## Computed band gap and electron affinity of films with (11-20) faces

The table contains 13 films with (11-20) faces together with their band gap and electron affinity, which were calculated with vdW-DF-C09 in SIESTA 5.4.2. All crystals had first been relaxed with PBEsol, and these structures were then used for the calculations.

```
crystal            crystal structure    film  band gap (eV)  electron affinity (eV)
ScAlN2(11-20)                   P3m1   8.3 Å           2.22                     2.0
Mg3ZnO4(11-20)                  R-3m   6.0 Å           1.51                     3.1
CdPbSeS(11-20)                   R3m   6.1 Å           2.08                     3.2
Cd5Te2SeS2(11-20)                R3m   4.3 Å           2.26                     3.4
GaInSbN(11-20)                   R3m   3.9 Å           1.56                     3.4
Pb5Te2Se2S(11-20)                R3m   8.8 Å           1.03                     3.8
MgGeN2(11-20)                   P3m1  16.0 Å           0.53                     3.9
ZnSiBiAs(11-20)                  R3m   4.2 Å           0.78                     4.1
Ga2PN(11-20)                    P3m1   7.0 Å           1.14                     4.1
InBAsP(11-20)                   P3m1   7.4 Å           0.78                     4.1
Al3Ga2AsP4(11-20)                R3m   7.8 Å           1.19                     4.2
MgPbSeC(11-20)                   R3m   3.9 Å           0.63                     4.4
GaAs(11-20)                 wurtzite   6.0 Å           0.86                     4.4
```

When the crystals were compared, those with a larger electron affinity mostly had a smaller band gap. This did not hold for Al3Ga2AsP4(11-20) and MgGeN2(11-20). The electron affinity of Al3Ga2AsP4(11-20) was larger, 4.2 eV against 3.9 eV, yet its band gap was larger, 1.19 eV against 0.53 eV. Another exception was Cd5Te2SeS2(11-20) compared with Mg3ZnO4(11-20). With 3.4 eV, Cd5Te2SeS2(11-20) had the larger electron affinity (against 3.1 eV for Mg3ZnO4(11-20)), yet we obtained a larger band gap for Cd5Te2SeS2(11-20), 2.26 eV against 1.51 eV. The mean electron affinity was 4.2 eV for the 4 crystals that contain arsenic and 3.5 eV for the remaining ones.